Band gap and ionisation energy across sheets that contain chlorine

The band gap and ionisation energy in this table came from rev-vdW-DF2 calculations run in Quantum ESPRESSO 7.5, one for each of the 12 sheets that contain chlorine.

```
crystal                    form  band gap (eV)  ionisation energy (eV)
PbCl2      parallel, Cl over Cl           2.98                   7.551
CoIrCl6            single layer           1.10                   6.507
SnPbCl2O2              2 layers           2.07                   7.183
GeSnPCl                2 layers           1.01                   5.765
PbHClO                 2 layers           2.92                   6.110
MgCl2                  2 layers           5.73                   8.327
Cd3Br4Cl2          single layer           3.30                   7.525
CaCl2              single layer           5.74                   8.355
ZnCl2                  4 layers           4.09                   7.944
AgPb4ClO4          single layer           2.70                   5.671
CdCl2      parallel, Cl over Cd           3.57                   8.122
CdSnCl4                2 layers           2.91                   6.971
```

The largest band gap in the table belonged to CaCl2 (5.74 eV), and the smallest band gap belonged to GeSnPCl (1.01 eV). Crystals whose band gap was larger usually had an ionisation energy that was higher as well, with some exceptions. Take PbHClO and SnPbCl2O2. PbHClO had a larger band gap (2.92 eV vs. 2.07 eV) but a lower ionisation energy (6.110 eV vs. 7.183 eV), which went against the trend. Likewise, when we put AgPb4ClO4 next to CoIrCl6, AgPb4ClO4 had the larger band gap at 2.70 eV compared with 1.10 eV, but for ionisation energy it was the other way round from what the trend suggested, with 5.671 eV for AgPb4ClO4 being lower than 6.507 eV for CoIrCl6. We grouped together the 3 crystals that contain tin. Their band gap averaged 2.00 eV, while the other crystals averaged 3.57 eV.